### Listing of mean nearest-neighbour distance, density and lattice parameter b for crystals of space group Pc that contain selenium

The table lists mean nearest-neighbour distance, density and lattice parameter b for 8 crystals of space group Pc that contain selenium, calculated with SevenNet-0 in SevenNet 0.13.0. The formula alone fixes the mean atomic mass, so no calculation enters that column.

```
crystal,mean nearest-neighbour distance (Å),density (g/cm³),b (Å),mean atomic mass (u)
Li2MgSnSe2S2,2.471,3.2,7.143,47.37
Li2MgSnSe3S,2.489,3.5,7.225,53.23
Li2MgSnSe4,2.559,3.7,7.275,59.10
SnSeS,2.483,4.0,8.491,76.58
ZrVSe4,2.588,5.8,6.581,76.34
HfTiSe4,2.562,6.5,6.288,90.37
HfVSe4,2.523,6.8,6.176,90.89
ZrHfSe4,2.693,6.9,6.816,97.60
```

Sorting by mean nearest-neighbour distance roughly sorts by density too: the larger the mean nearest-neighbour distance, the higher the density, on the whole. Compare ZrVSe4 with HfVSe4: the mean nearest-neighbour distance of ZrVSe4 is larger at 2.588 Å (against 2.523 Å), but its density of 5.8 g/cm³ is lower than the 6.8 g/cm³ of HfVSe4.